## Films with (100) faces: calculated electron affinity, minimum direct gap, ionisation energy and surface energy

The table gives the electron affinity, minimum direct gap, ionisation energy and surface energy of 12 films with (100) faces, all of which I computed at the PBEsol level using VASP 6.6.1.

| crystal | crystal structure | film | electron affinity (eV) | minimum direct gap (eV) | ionisation energy (eV) | surface energy (J/m²) |
|---|---|---|---|---|---|---|
| Sc2O3(100) | C2/m | 11.3 Å | 2.82 | 3.7 | 6.523 | 1.0 |
| Cs3I2Br(100) | Cmmm | 12.6 Å | 1.45 | 3.4 | 4.824 | 0.1 |
| ZrTiO4(100) | Pmma | 9.7 Å | 4.24 | 2.7 | 6.459 | 0.9 |
| GeO2(100) | P4_32_12 | 7.5 Å | 5.10 | 2.5 | 7.567 | 0.4 |
| TiO2(100) | rutile | 11.5 Å | 5.59 | 2.1 | 7.648 | 0.9 |
| GaInO3(100) | C2/m | 6.4 Å | 4.84 | 2.0 | 6.810 | 0.5 |
| Ga3Sb2As(100) | Imm2 | 4.2 Å | 3.89 | 1.3 | 4.954 | 0.5 |
| Al2GaAsP2(100) | Imm2 | 11.7 Å | 4.42 | 1.3 | 5.454 | 0.9 |
| MgZn3O4(100) | Imm2 | 5.2 Å | 4.07 | 1.3 | 5.395 | 1.2 |
| KAgTe(100) | P4/nmm | 9.4 Å | 2.64 | 0.9 | 3.545 | 0.3 |
| Ca2PtO4(100) | Pbam | 11.4 Å | 3.69 | 0.6 | 4.182 | 1.9 |
| K5Ba2Sb3(100) | I4/mmm | 11.6 Å | 2.24 | 0.4 | 2.548 | 0.3 |

As a rule, though not without exceptions, the crystals with a higher ionisation energy are also those whose electron affinity is larger. An exception: Sc2O3(100) has a higher ionisation energy than MgZn3O4(100) (6.523 eV against 5.395 eV), yet its electron affinity of 2.82 eV is smaller than the 4.07 eV of MgZn3O4(100). Among the crystals, 7 contain oxygen. Their mean electron affinity is 4.34 eV, compared with 2.93 eV for the others.